The minimum direct gaps in the following table are calculated values. They were obtained with PBEsol in SIESTA for 6 crystals of space group Cmc2_1. The structures used here come from an earlier relaxation with PBE, not with the method of the present calculations. Keep in mind that the mean atomic mass is given by the formula. It is not an output of the calculations.

```json
[
  {"crystal": "Si2N2O", "minimum direct gap (eV)": 4.935, "mean atomic mass (u)": 20.04},
  {"crystal": "CdPb2As2", "minimum direct gap (eV)": 0.568, "mean atomic mass (u)": 135.33},
  {"crystal": "TaAlO4", "minimum direct gap (eV)": 3.253, "mean atomic mass (u)": 45.32},
  {"crystal": "Ag2GeS3", "minimum direct gap (eV)": 0.582, "mean atomic mass (u)": 64.09},
  {"crystal": "ScTaO4", "minimum direct gap (eV)": 3.329, "mean atomic mass (u)": 48.32},
  {"crystal": "LaTaO4", "minimum direct gap (eV)": 3.494, "mean atomic mass (u)": 63.98}
]
```

Of all crystals in the table, Si2N2O has the largest minimum direct gap (4.935 eV), and CdPb2As2 has the smallest minimum direct gap (0.568 eV). As a tendency, a crystal with a larger minimum direct gap has a lower mean atomic mass. One exception is LaTaO4, whose minimum direct gap of 3.494 eV is larger than the 3.253 eV of TaAlO4, whilst its mean atomic mass, 63.98 u, is higher than 45.32 u.